Crystals of space group R-3m: calculated mean nearest-neighbour distance and density

The mean nearest-neighbour distance and density in this table belong to 14 crystals of space group R-3m and result from calculations with PBEsol in the unnamed code. Note the difference in origin: the calculations give the other values, while the formula gives the mean atomic mass.

```json
[
  {"crystal": "NiCu", "mean atomic mass (u)": 61, "mean nearest-neighbour distance (Å)": 2.472, "density (g/cm³)": 9.433},
  {"crystal": "In2Co3Te2", "mean atomic mass (u)": 95, "mean nearest-neighbour distance (Å)": 2.538, "density (g/cm³)": 8.630},
  {"crystal": "NaVSe2", "mean atomic mass (u)": 58, "mean nearest-neighbour distance (Å)": 2.649, "density (g/cm³)": 4.754},
  {"crystal": "CsCrS2", "mean atomic mass (u)": 62, "mean nearest-neighbour distance (Å)": 2.658, "density (g/cm³)": 4.706},
  {"crystal": "Na4HgAs2", "mean atomic mass (u)": 63, "mean nearest-neighbour distance (Å)": 2.771, "density (g/cm³)": 3.760},
  {"crystal": "Na2IF", "mean atomic mass (u)": 48, "mean nearest-neighbour distance (Å)": 2.700, "density (g/cm³)": 3.620},
  {"crystal": "NiPdSi4", "mean atomic mass (u)": 46, "mean nearest-neighbour distance (Å)": 2.364, "density (g/cm³)": 5.305},
  {"crystal": "Sn4As3", "mean atomic mass (u)": 100, "mean nearest-neighbour distance (Å)": 2.800, "density (g/cm³)": 6.737},
  {"crystal": "Mg6As3P", "mean atomic mass (u)": 40, "mean nearest-neighbour distance (Å)": 2.615, "density (g/cm³)": 2.916},
  {"crystal": "Cs3RbI2Br2", "mean atomic mass (u)": 112, "mean nearest-neighbour distance (Å)": 3.629, "density (g/cm³)": 3.797},
  {"crystal": "HfZn3Al3", "mean atomic mass (u)": 65, "mean nearest-neighbour distance (Å)": 2.778, "density (g/cm³)": 6.125},
  {"crystal": "Y2GaInN4", "mean atomic mass (u)": 52, "mean nearest-neighbour distance (Å)": 2.313, "density (g/cm³)": 6.895},
  {"crystal": "Nb4VC5", "mean atomic mass (u)": 48, "mean nearest-neighbour distance (Å)": 2.184, "density (g/cm³)": 7.578},
  {"crystal": "Ge2TeSe", "mean atomic mass (u)": 88, "mean nearest-neighbour distance (Å)": 2.836, "density (g/cm³)": 6.204}
]
```

Cs3RbI2Br2 has the largest mean nearest-neighbour distance in the table, 3.629 Å, and Nb4VC5 has the smallest, 2.184 Å. In general, a higher mean atomic mass goes with a larger mean nearest-neighbour distance in this table. The tendency breaks for In2Co3Te2 and Na2IF. With 95 u against 48 u, the mean atomic mass of In2Co3Te2 is higher, yet its mean nearest-neighbour distance (2.538 Å) is smaller than that of Na2IF (2.700 Å).